The table lists Young's modulus, bulk modulus, volume per atom and density for 14 crystals of three elements. All values were calculated with MACE-MPA-0 in MACE.

| crystal | Young's modulus (GPa) | bulk modulus (GPa) | volume per atom (Å³) | density (g/cm³) |
|---|---|---|---|---|
| CaAlCd (P-62m) | 63 | 40.2 | 24.21 | 4.10 |
| LiInO (P4/mmm) | 82 | 71.7 | 13.59 | 5.61 |
| Si4Ge7Sn (Cm) | 101 | 73.3 | 23.29 | 4.39 |
| Mg3CdO4 (Amm2) | 83 | 89.8 | 13.92 | 3.72 |
| Th2Al5Pt (Amm2) | 95 | 95.2 | 20.90 | 7.88 |
| Al8CoCu3 (C2) | 107 | 110.6 | 14.56 | 4.42 |
| Ba3Sn2O7 (I4/mmm) | 154 | 110.6 | 16.03 | 6.57 |
| CrIn2O4 (spinel) | 92 | 111.6 | 13.68 | 5.99 |
| ZnBeO2 (Pmn2_1) | 193 | 156.2 | 9.39 | 4.70 |
| Co5Ru3Si8 (Cm) | 240 | 180.6 | 12.50 | 6.83 |
| Ti2CO (R-3m) | 298 | 212.8 | 10.11 | 5.08 |
| TaNbP2 (Pc) | 308 | 214.1 | 15.50 | 9.00 |
| FeCoPt6 (I4/mmm) | 256 | 249.5 | 14.83 | 17.99 |
| TaWMo2 (Cmm2) | 314 | 320.6 | 16.42 | 14.07 |

Crystals with a higher bulk modulus mostly have a higher Young's modulus as well. The trend is not strict. CrIn2O4 goes against this. Its bulk modulus is higher than that of Si4Ge7Sn, 111.6 GPa against 73.3 GPa. Yet its Young's modulus is lower: 92 GPa against 101 GPa. Of the crystals listed, 3 contain aluminium. On average their Young's modulus is 88 GPa, against 193 GPa for the rest.